**Crystals of three elements: maximum atomic spin moment, density and mean nearest-neighbour distance**

For 18 crystals of three elements, the maximum atomic spin moment, density and mean nearest-neighbour distance were calculated with PBEsol in the unnamed plane-wave code, and the results are collected in the table.

| crystal | structure | max. spin moment of an atom (μB) | density (g/cm³) | mean nearest-neighbour distance (Å) |
|---|---|---|---|---|
| LaTbFe4 | F-43m | 5.7 | 9.38 | 2.6736 |
| MnZnO3 | R32 | 2.2 | 5.85 | 1.9095 |
| CsVF4 | P-62m | 1.5 | 4.16 | 2.1075 |
| Na6MnCl8 | Fm-3m | 4.3 | 2.29 | 2.6649 |
| Mg3Fe3As4 | P-43m | 1.3 | 4.96 | 2.4313 |
| FeNi3B4 | Pm | 0.6 | 7.34 | 1.9352 |
| NbV3O8 | Cmmm | 1.0 | 5.09 | 1.9306 |
| Co2Ni5Pt | P4/mmm | 1.7 | 11.36 | 2.4615 |
| BaMn2Pb2 | I4/mmm | 3.8 | 8.42 | 2.9203 |
| MnAl2O4 | spinel | 3.8 | 4.20 | 1.9350 |
| V3Ni4Si | Pm | 0.5 | 7.55 | 2.3938 |
| MnAl3Ni4 | Im-3m | 3.1 | 6.59 | 2.4755 |
| FeSbO4 | Cmmm | 3.7 | 6.02 | 1.9941 |
| NbVO4 | P2_1/c | 1.3 | 5.33 | 1.9741 |
| CaRuO3 | Pnma | 0.6 | 5.67 | 2.0370 |
| Er2Si2O7 | C2/m | 2.9 | 5.92 | 1.7431 |
| GdB3C3 | R3m | 6.8 | 5.50 | 1.6639 |
| CoPtCl6 | R-3 | 2.3 | 4.87 | 2.3483 |

Among these crystals, the maximum atomic spin moment is largest for GdB3C3 and smallest for V3Ni4Si, at 6.8 μB and 0.5 μB respectively. In this table, the mean nearest-neighbour distance and the maximum atomic spin moment show no clear relation to each other.